# Calculated change in volume per atom, distance to the site's neighbours and density of states near the Fermi level for point defects in crystals that contain boron

For 7 point defects in crystals that contain boron, the change in volume per atom, distance to the site's neighbours and density of states near the Fermi level were calculated with PBEsol using CP2K, and the results are collected in the table below.

| crystal | crystal structure | defect | change in volume (%) | mean distance to neighbours (Å) | DOS within 0.4 eV of the Fermi level (states/eV per atom) |
|---|---|---|---|---|---|
| LaRh3B | Pm-3m | 25% Al | 5.565 | 2.332 | 0.7 |
| W2B | I4/mcm | 25% Mn | -5.435 | 2.698 | 0.5 |
| YRu3B2 | P6/mmm | 25% C | -1.175 | 2.143 | 0.6 |
| GaBSb2 | R3m | 25% Ge | 0.661 | 2.657 | 0.2 |
| HfB2 | P6/mmm | Ga-doped, cell of 24 atoms | 4.518 | 1.987 | 0.1 |
| AlBSb2 | R3m | Ga-doped, cell of 28 atoms | -0.257 | 2.594 | 0.1 |
| RuRe2B2 | P4/mbm | 12.5% W | 0.419 | 2.637 | 0.6 |

In this table the change in volume per atom and the density of states near the Fermi level vary without any obvious connection to one another.